For 13 crystals of space group Pm that contain sulfur we calculated minimum direct gap, lattice parameter b and lattice parameter a with GFN1-xTB, using tblite, and collected the results in the table. Mean atomic masses are listed for reference. They follow from the formula alone.

| crystal | minimum direct gap (eV) | b (Å) | a (Å) | mean atomic mass (u) |
|---|---|---|---|---|
| WMoSeS3 | 1.24 | 3.25 | 5.6264 | 75.8 |
| W2Mo2SeS7 | 1.50 | 3.24 | 5.6162 | 71.9 |
| WMoS4 | 1.76 | 3.23 | 5.6008 | 68.0 |
| W4Se7S | 1.52 | 3.27 | 5.6621 | 110.0 |
| ZrMoS5 | 0.54 | 4.67 | 5.0135 | 49.6 |
| W2Mo2Se5S3 | 1.48 | 3.28 | 5.6810 | 87.6 |
| W3MoSe4S4 | 1.55 | 3.25 | 5.6278 | 91.0 |
| W4SeS7 | 1.90 | 3.21 | 5.5540 | 86.6 |
| W4Se5S3 | 1.62 | 3.25 | 5.6222 | 102.2 |
| W3MoSe3S5 | 1.56 | 3.24 | 5.6068 | 87.1 |
| W2Mo2Se3S5 | 1.49 | 3.26 | 5.6400 | 79.7 |
| WSeS | 1.61 | 3.24 | 5.6006 | 98.3 |
| W2Mo2Se7S | 1.38 | 3.31 | 5.7305 | 95.4 |

The lattice parameter b and the minimum direct gap tend to move in opposite directions: a larger lattice parameter b usually comes with a smaller minimum direct gap. W4Se7S and WMoSeS3 go against this. The lattice parameter b is 3.27 Å for W4Se7S and 3.25 Å for WMoSeS3, while the minimum direct gap is 1.52 eV for W4Se7S and 1.24 eV for WMoSeS3, so W4Se7S has the larger minimum direct gap despite its larger lattice parameter b.